Data: formation energy, mean nearest-neighbour distance and Young's modulus of crystals of space group P6_3/mmc

Calculated formation energy, mean nearest-neighbour distance and Young's modulus of 9 crystals of space group P6_3/mmc are given below. Method: PBEsol. Program: GPAW 26.7.0.

| crystal | formation energy (eV/atom) | mean nearest-neighbour distance (Å) | Young's modulus (GPa) |
|---|---|---|---|
| CsBr | -1.8682 | 3.527 | 6.32 |
| Ti2AlB | -0.3558 | 2.356 | 185.73 |
| ScInSe3 | -0.9476 | 2.643 | 40.04 |
| NaAuTe | -0.4973 | 2.918 | 35.84 |
| NaLiS | -1.1748 | 2.577 | 55.85 |
| RbLiS | -1.1696 | 2.763 | 46.71 |
| CsLiS | -1.1648 | 2.826 | 42.48 |
| KLiS | -1.2020 | 2.700 | 50.80 |
| Cs2Te | -1.0030 | 3.765 | 17.14 |

Mean nearest-neighbour distance and Young's modulus tend to move in opposite directions: where mean nearest-neighbour distance is larger, Young's modulus is mostly lower. RbLiS and ScInSe3 depart from this. The mean nearest-neighbour distance of RbLiS is larger (2.763 Å against 2.643 Å), but its Young's modulus is higher (46.71 GPa against 40.04 GPa). Young's modulus ranges from 6.32 GPa for CsBr to 185.73 GPa for Ti2AlB.